### Point defects in crystals that contain niobium with their calculated defect formation energy and density of states near the Fermi level

Listed are 19 point defects in crystals that contain niobium and their defect formation energy and density of states near the Fermi level. The calculations used r2SCAN and were carried out in VASP 6.6.1.

```
crystal     crystal structure                                               defect  defect formation energy (eV)  DOS within 0.4 eV of the Fermi level (states/eV per atom)
Ta3Nb4VN8                  Cm     V-on-Nb antisite (site 4 of 4), cell of 32 atoms                          0.35                                                       0.10
TaNb2Al9                 Immm                         Nb vacancy, cell of 35 atoms                          2.85                                                       0.20
TaNbN2                  P-6m2                          N vacancy, cell of 47 atoms                          3.15                                                       0.21
HfNbCN                    R3m                         Hf vacancy, cell of 27 atoms                          3.93                                                       0.24
TaNbC2                   R-3m                         Nb vacancy, cell of 27 atoms                          3.81                                                       0.26
Nb2PC                P6_3/mmc                         Nb vacancy, cell of 31 atoms                          3.65                                                       0.27
NbB2                   P6/mmm                          B vacancy, cell of 23 atoms                         -0.80                                                       0.28
NbSi3C4                  P3m1           Si vacancy (site 1 of 3), cell of 31 atoms                          6.74                                                       0.28
HfTa2NbC4                Cmmm                  Ta-on-Nb antisite, cell of 32 atoms                         -0.11                                                       0.29
ZrNbCN                   P3m1                         Zr vacancy, cell of 35 atoms                          4.88                                                       0.29
ZrHfNbN3                 Imm2                         Zr vacancy, cell of 29 atoms                          2.17                                                       0.30
Ti3NbAl2C2               P3m1    Nb-on-Ti antisite (site 3 of 3), cell of 32 atoms                          0.13                                                       0.33
Ti4NbN5                  C2/m           Ti vacancy (site 1 of 2), cell of 29 atoms                          2.68                                                       0.36
Nb3MoN4                 P-6m2    Mo-on-Nb antisite (site 2 of 2), cell of 32 atoms                          2.05                                                       0.37
Nb2AsC               P6_3/mmc                         As vacancy, cell of 31 atoms                          2.54                                                       0.38
Ta3NbSiC3                Immm  C vacancy (next to 2 Nb and 4 Ta), cell of 31 atoms                          0.65                                                       0.43
Nb2W3                    Fmmm            W vacancy (8-fold site), cell of 34 atoms                          4.14                                                       0.62
Nb6BiSb                  Pm-3                         Bi vacancy, cell of 31 atoms                          4.30                                                       0.78
Nb12Al3In                Pmmm           Al vacancy (site 2 of 2), cell of 31 atoms                          4.13                                                       1.16
```

The defect formation energy does not follow the density of states near the Fermi level in any consistent way here. The defect formation energy ranges from -0.80 eV for the B vacancy in NbB2 to 6.74 eV for the Si vacancy in NbSi3C4. The defects carry no charge. Atoms removed or added are exchanged with the pure elements.